The table lists the band gap and electron affinity of 18 films with (11-20) faces, calculated with HSE06 in VASP.

| crystal | crystal structure | film | band gap (eV) | electron affinity (eV) |
|---|---|---|---|---|
| Mg3N2(11-20) | R-3c | 10.8 Å | 1.36 | 1.9 |
| ScInSe2(11-20) | R3m | 9.6 Å | 1.44 | 3.6 |
| In2S3(11-20) | R-3c | 9.9 Å | 1.53 | 5.3 |
| MgZn2P2(11-20) | P-3m1 | 7.8 Å | 1.62 | 3.4 |
| BaMg2As2(11-20) | P-3m1 | 11.2 Å | 1.67 | 2.7 |
| AlInAs2(11-20) | P3m1 | 12.4 Å | 1.78 | 3.7 |
| KZnP(11-20) | P6_3/mmc | 4.0 Å | 1.90 | 1.3 |
| In2O3(11-20) | R-3c | 11.0 Å | 2.01 | 5.6 |
| ZnHgS2(11-20) | R3m | 7.9 Å | 2.37 | 4.1 |
| Zn4CdTeSe4(11-20) | R3m | 8.2 Å | 2.45 | 3.6 |
| MgTe(11-20) | NiAs type | 8.4 Å | 2.55 | 3.8 |
| ZnAlPS(11-20) | R3m | 17.2 Å | 2.71 | 3.6 |
| Hf2CN4(11-20) | P-3m1 | 8.8 Å | 2.95 | 2.7 |
| CsIBr2(11-20) | R-3m | 16.1 Å | 2.97 | 3.6 |
| SrGeTeO6(11-20) | P312 | 5.1 Å | 3.90 | 3.2 |
| AlBN2(11-20) | R3m | 5.7 Å | 3.92 | 2.1 |
| BaNiF6(11-20) | R-3m | 3.7 Å | 4.08 | 6.2 |
| MgTiO3(11-20) | R3c | 10.1 Å | 4.55 | 3.5 |

Of all entries, MgTiO3(11-20) has the largest band gap (4.55 eV) and Mg3N2(11-20) the smallest band gap (1.36 eV). No clear trend links the electron affinity to the band gap across these crystals. Averaged over the 3 crystals that contain oxygen, the band gap is 3.49 eV. For the rest it is 2.35 eV.